Computed values of maximum atomic spin moment, maximum shift of a host atom and outward shift of the neighbours in point defects in crystals that contain nickel

This table covers 6 point defects in crystals that contain nickel. For each crystal it gives maximum atomic spin moment, maximum shift of a host atom and outward shift of the neighbours. The values come from PBEsol calculations run in Quantum ESPRESSO 7.5.

| crystal | crystal structure | defect | max. spin moment of an atom (μB) | max. shift of a host atom (Å) | mean outward shift of neighbours (Å) |
|---|---|---|---|---|---|
| MnFeNi6 | Fm-3m | Fe-on-Mn antisite, cell of 32 atoms | 3.110 | 0.014 | -0.01 |
| FeNiPt2 | P4/mmm | Fe-on-Pt antisite, cell of 32 atoms | 3.171 | 0.052 | -0.04 |
| MnNiSb | half-Heusler | Mn vacancy, cell of 23 atoms | 3.387 | 0.056 | 0.06 |
| Fe3Co2Ni | P4/mmm | Ni vacancy, cell of 23 atoms | 2.763 | 0.094 | -0.05 |
| CsNiF3 | P6_3/mmc | Ni vacancy, cell of 29 atoms | 1.878 | 0.427 | 0.34 |
| NiMoSi | half-Heusler | Ni vacancy, cell of 23 atoms | 0.270 | 0.799 | -0.24 |

Crystals with a larger maximum atomic spin moment mostly have a smaller maximum shift of a host atom. The tendency does not hold for every pair. For the Mn vacancy in MnNiSb, the maximum atomic spin moment is larger than for the Fe-on-Mn antisite in MnFeNi6 (3.387 μB and 3.110 μB), but the maximum shift of a host atom is larger (0.056 Å and 0.014 Å). The 3 crystals that contain iron have a mean maximum atomic spin moment of 3.015 μB. The other crystals have a mean maximum atomic spin moment of 1.845 μB.